This table covers 6 crystals that contain tin. Their density, volume per atom and formation energy were obtained from calculations with rev-vdW-DF2 in VASP. Calculations of this kind do not establish whether all of these crystals can be synthesized, and some of them exist only as theoretical structures.

| crystal | structure | density (g/cm³) | volume per atom (Å³) | formation energy (eV/atom) |
|---|---|---|---|---|
| Ge3SnSe4 | Cm | 5.5 | 24.5 | -0.3016 |
| TiSnTe2Se2 | Pm | 5.9 | 27.1 | -0.5405 |
| VMoSnSe6 | P3m1 | 6.2 | 22.1 | -0.4080 |
| SnO | rock salt | 6.8 | 16.5 | -1.0247 |
| ReMoSn2Te8 | P3m1 | 7.6 | 28.1 | 0.0335 |
| HfAg2SnO4 | Cm | 9.0 | 13.3 | -1.7019 |

Of all entries, the highest formation energy belongs to ReMoSn2Te8 (0.0335 eV/atom) and the lowest formation energy to HfAg2SnO4 (-1.7019 eV/atom). In most pairs of crystals, the one whose formation energy is higher also has the larger volume per atom. One departure from the trend concerns Ge3SnSe4 and TiSnTe2Se2. The formation energy is -0.3016 eV/atom for Ge3SnSe4 and -0.5405 eV/atom for TiSnTe2Se2, while the volume per atom is 24.5 Å³ and 27.1 Å³ respectively, so the volume per atom of Ge3SnSe4 is smaller.